For 11 crystals that contain gallium, the band gaps were calculated with LDA using VASP 6.6.1, and the results are given below. Geometries were taken from a prior relaxation with PBE+D3(BJ). The mean atomic mass is not a calculated result but follows from the formula.

\begin{tabular}{lrr}
\hline
crystal & band gap (eV) & mean atomic mass (u) \\
\hline
GaAgCl4 (C2/m) & 1.715 & 53.23 \\
Al3Ga5Se6S2 (P3m1) & 0.882 & 60.47 \\
Ga6TeSe3S2 (P321) & 0.799 & 70.58 \\
Ga4Se3S (P3m1) & 0.695 & 68.48 \\
GaTe (C2/m) & 0.633 & 98.66 \\
GaInSeS (P-6m2) & 0.401 & 73.89 \\
GaInSe2 (R3m) & 0.156 & 85.62 \\
Ga4Te3Se2S (Cm) & 0.000 & 85.17 \\
Ga3InTeSe3 (P3m1) & 0.000 & 86.06 \\
Ga4Te3S3 (Cm) & 0.000 & 75.79 \\
GaTe (R3m) & 0.000 & 98.66 \\
\hline
\end{tabular}

The mean atomic mass and the band gap tend to move in opposite directions: a higher mean atomic mass usually goes with a smaller band gap. Compare GaTe (C2/m) and Ga4Te3S3: the mean atomic mass is 98.66 u for GaTe (C2/m) and 75.79 u for Ga4Te3S3, while the band gap is 0.633 eV and 0.000 eV. So the crystal with the higher mean atomic mass here has the larger band gap. Calculated with LDA, band gaps are usually smaller than the measured ones.